For 10 crystals of space group R-3m, we calculated band gaps with HSE06+D3(BJ) as implemented in VASP, and the results are collected below. The geometries come from an earlier relaxation with r2SCAN+D3(BJ). The formula alone gives the mean atomic mass, so that column does not depend on the calculations.

| crystal | band gap (eV) | mean atomic mass (u) |
|---|---|---|
| As4S3 | 0.305 | 56.6 |
| AlTe | 1.597 | 77.3 |
| SiP | 1.056 | 29.5 |
| Se | 0.000 | 79.0 |
| S | 0.000 | 32.1 |
| GaS | 2.415 | 50.9 |
| ZrTe2 | 0.000 | 115.5 |
| BTe | 2.109 | 69.2 |
| P | 0.000 | 31.0 |
| Sb2Se3 | 0.327 | 96.1 |

The mean atomic mass and the band gap appear to vary independently across this table.